Table 1 gives calculated values of layer spacing and energy above the bulk for 9 sheets that contain tellurium. The calculations used rVV10 and were run in Quantum ESPRESSO 7.5.

| crystal | form | layer spacing (Å) | energy above the bulk (J/m²) |
|---|---|---|---|
| ZrHfTe2Se2 | 2 layers | 6.579 | 0.42 |
| MoTeS | 2 layers | 6.605 | 0.67 |
| MoTe2 | 4 layers | 7.119 | 0.48 |
| YSiTe3 | 3 layers | 7.267 | 0.35 |
| SiPbTeC | 2 layers | 8.331 | 0.28 |
| SiSnTe | 2 layers | 10.869 | 0.55 |
| GeBi2Te4 | 2 layers | 14.004 | 0.44 |
| SnSb2Te4 | 2 layers | 14.021 | 0.43 |
| PbBi2Te4 | 2 layers | 14.232 | 0.44 |

The table shows no clear relation between the energy above the bulk and the layer spacing. MoTeS shows the highest energy above the bulk in the table, with 0.67 J/m². SiPbTeC lies at the other end, with 0.28 J/m².